Calculated volume per atom and density in crystals that contain chromium

Here 10 crystals that contain chromium are listed with volume per atom and density. These values were calculated in VASP with LAK. The column of mean atomic mass needs no calculation. The formula fixes it.

| crystal | structure | mean atomic mass (u) | volume per atom (Å³) | density (g/cm³) |
|---|---|---|---|---|
| Cr2In | I4/mmm | 73 | 15.0 | 8.06 |
| CrRe2 | P-3m1 | 141 | 14.2 | 16.53 |
| CrMoO6 | P4/mmm | 30 | 12.9 | 3.93 |
| TiNbCr2N2 | P4mm | 45 | 11.1 | 6.77 |
| CrN | WC type | 33 | 8.2 | 6.69 |
| CrTeO6 | P4/mmm | 34 | 12.6 | 4.54 |
| CrN | I4/mmm | 33 | 9.3 | 5.89 |
| NbCr2MoN2 | P4mm | 53 | 11.3 | 7.85 |
| Cr6HgGe | Pm-3 | 73 | 13.2 | 9.22 |
| CrW3O12 | P4/mmm | 50 | 13.5 | 6.12 |

The density ranges from 3.93 g/cm³ for CrMoO6 to 16.53 g/cm³ for CrRe2. A higher mean atomic mass mostly goes with a higher density. This is a tendency, not a strict rule. One exception is CrTeO6. Its mean atomic mass of 34 u exceeds the 33 u of CrN (WC type). Its density, 4.54 g/cm³, is nevertheless lower than the 6.69 g/cm³ of CrN (WC type). CrTeO6 has the heavier atoms of the two. It is still the less dense one. Its atoms take up more room, at 12.6 Å³ per atom against 8.2 Å³ for CrN (WC type). Density is the mean atomic mass divided by the volume per atom, so this explains the difference. In the table, 3 crystals contain oxygen. Their mean density is 4.86 g/cm³, against 8.72 g/cm³ for the rest.